## Calculated values: density and volume per atom of crystals of space group Pca2_1

The table lists the density and volume per atom of 15 crystals of space group Pca2_1, calculated with PET-MAD-S 1.6 in UPET. The mean atomic mass is given by the composition alone and requires no calculation of the crystal.

```
crystal  density (g/cm³)  mean atomic mass (u)  volume per atom (Å³)
BeSiN2              3.17                    16                  8.52
AlBN2               3.50                    16                  7.82
ScAlN2              3.49                    25                 11.88
GaAlN2              4.75                    31                 10.89
NaGeNO              4.04                    31                 12.91
TiS2                3.57                    37                 17.37
ZrO2                6.00                    41                 11.37
InAlN2              5.56                    42                 12.67
ZrS2                4.25                    52                 20.24
ZnSnN2              6.48                    53                 13.59
CuSeS               5.49                    58                 17.61
HfO2               10.46                    70                 11.14
In2AsP              5.60                    84                 24.87
CdHgS2              6.07                    94                 25.77
PtGeSe             10.29                   116                 18.64
```

CdHgS2 shows the largest volume per atom in the table (25.77 Å³), while AlBN2 shows the smallest volume per atom (7.82 Å³). Crystals with a higher mean atomic mass generally have a larger volume per atom as well. Take HfO2 and TiS2. The mean atomic mass of HfO2 is higher, 70 u against 37 u, but its volume per atom, 11.14 Å³, is smaller than that of TiS2, 17.37 Å³.